Calculated effective hole mass, band gap, mean nearest-neighbour distance and density for crystals of three elements

The table lists the effective hole mass, band gap, mean nearest-neighbour distance and density of 8 crystals of three elements, calculated with r2SCAN+rVV10 in VASP 6.6.1.

```
crystal                    hole mass (mₑ)  band gap (eV)  mean nearest-neighbour distance (Å)  density (g/cm³)
CaH2O2 (P-3m1)                      1.274           4.88                                 1.25              2.3
SrHfO3 (P4/mbm)                     1.220           4.27                                 2.18              7.7
AlHO2 (Pmn2_1)                      1.179           6.98                                 1.35              3.6
LuHS (P4/nmm)                       0.723           0.66                                 2.43              8.1
W3MoO8 (P-6m2)                      0.485           0.39                                 2.04              9.4
PbTiO3 (cubic perovskite)           0.443           1.92                                 2.12              8.4
Sn8Se5S3 (P1)                       0.273           0.86                                 2.67              5.7
PbBi2Te4 (R-3m)                     0.191           0.83                                 3.14              7.7
```

Crystals with a larger band gap mostly have a lower density. PbTiO3 and PbBi2Te4 go against this tendency: PbTiO3 has the larger band gap (1.92 eV against 0.83 eV), yet its density is higher (8.4 g/cm³ against 7.7 g/cm³).

Of all entries, W3MoO8 reaches the highest density (9.4 g/cm³), while CaH2O2 stays at the lowest (2.3 g/cm³). The 3 crystals that contain hydrogen have a mean density of 4.7 g/cm³, the others one of 7.8 g/cm³.